Bulk modulus and elastic constant C11 computed for crystals of two elements

Calculated bulk modulus and elastic constant C11 of 11 crystals of two elements (PBE+rVV10L, VASP).

| crystal | bulk modulus (GPa) | C11 (GPa) |
|---|---|---|
| InN (rock salt) | 165.74 | 264 |
| TaCu (P4/mmm) | 182.08 | 243 |
| InAs (rock salt) | 65.50 | 140 |
| GaP (zinc blende) | 79.51 | 127 |
| GaAs (zinc blende) | 63.84 | 102 |
| GaSb (zinc blende) | 47.38 | 74 |
| MgCl2 (CdI2 type) | 17.08 | 68 |
| CdSe (wurtzite) | 47.99 | 67 |
| MgBr2 (CdI2 type) | 16.73 | 56 |
| InSb (zinc blende) | 39.30 | 56 |
| MgI2 (CdI2 type) | 14.41 | 45 |

On the whole, the elastic constant C11 is higher where the bulk modulus is higher. Compared with InN, TaCu has the higher bulk modulus (182.08 GPa against 165.74 GPa), yet its elastic constant C11 of 243 GPa is lower than the 264 GPa of InN.